Table of transverse speed of sound, density and Young's modulus for crystals of space group P-6m2

Below are 17 crystals of space group P-6m2. For each one, SevenNet calculations at the SevenNet-0 level give the transverse speed of sound, density and Young's modulus shown.

```
crystal     transverse speed of sound (km/s)  density (g/cm³)  Young's modulus (GPa)
CoNiPd2                                2.184            10.13                    131
VMo2N3                                 3.478             8.13                    264
Al5CuAg                                2.158             4.55                     59
TaW2N3                                 2.462            15.49                    260
YFeNi3Pt                               2.313             9.59                    138
TaRh6Mo                                2.132            12.62                    160
ZnCd2O3                                1.973             6.34                     69
Al5Co3Ru2                              2.644             6.05                    113
La2ScFeO6                              2.901             5.26                    120
Co2CuAg                                2.303             9.11                    130
ZrHf4Al3                               1.627             9.11                     67
Co5Cu                                  2.373             9.02                    141
Mg4ZnNi3O8                             2.926             4.23                     99
Na6BiSb                                1.393             3.15                     16
Co3Ni5Ru2                              2.356             9.61                    148
AlGaIn2Se6                             1.075             5.23                     17
NaCuHg                                 1.165             7.44                     27
```

In general, a higher density goes with a higher Young's modulus in this table. CoNiPd2 and VMo2N3 go against the tendency. The density of CoNiPd2 is higher (10.13 g/cm³, compared with 8.13 g/cm³), and still its Young's modulus is lower: 131 GPa compared with 264 GPa. The density ranges from 3.15 g/cm³ for Na6BiSb up to 15.49 g/cm³ for TaW2N3.